The table below lists the c-axis Drude plasma energy and minimum optical phonon frequency of 14 crystals that contain cobalt, which I calculated with r2SCAN in the unnamed plane-wave code.

<table>
<tr><th>crystal</th><th>c-axis Drude plasma energy (eV)</th><th>min. optical phonon at Γ (cm⁻¹)</th></tr>
<tr><td>CoPtO2 (R-3m)</td><td>0.121</td><td>164.01</td></tr>
<tr><td>NbCo2Ru (P4/mmm)</td><td>5.772</td><td>165.53</td></tr>
<tr><td>In2Co (P4/mmm)</td><td>4.225</td><td>80.73</td></tr>
<tr><td>Al3CoCu (P3m1)</td><td>3.841</td><td>186.92</td></tr>
<tr><td>CoSn2 (I4/mcm)</td><td>3.839</td><td>98.74</td></tr>
<tr><td>Al3CoAg (P3m1)</td><td>3.589</td><td>147.85</td></tr>
<tr><td>NbAlCo2 (P4/mmm)</td><td>5.230</td><td>167.22</td></tr>
<tr><td>Co2RuMo (P4/mmm)</td><td>5.784</td><td>148.67</td></tr>
<tr><td>TaCo2Ru (P4/mmm)</td><td>5.578</td><td>143.77</td></tr>
<tr><td>AlCo2Mo (P4/mmm)</td><td>4.440</td><td>174.10</td></tr>
<tr><td>TaCo2Rh (P4/mmm)</td><td>4.738</td><td>138.80</td></tr>
<tr><td>Al3CoNiRu (P4mm)</td><td>3.441</td><td>143.54</td></tr>
<tr><td>Al3CoRh (P3m1)</td><td>4.742</td><td>187.43</td></tr>
<tr><td>TaAlCo2 (P4/mmm)</td><td>5.447</td><td>146.04</td></tr>
</table>

Of all the crystals in the table, Co2RuMo came out with the highest c-axis Drude plasma energy, 5.784 eV, while CoPtO2 came out with the lowest c-axis Drude plasma energy, 0.121 eV. There was no clear trend between the c-axis Drude plasma energy and the minimum optical phonon frequency in this set. A close pair in c-axis Drude plasma energy was Al3CoCu and CoSn2, at 3.841 eV and 3.839 eV. Their minimum optical phonon frequency was not close at all: 186.92 cm⁻¹ and 98.74 cm⁻¹.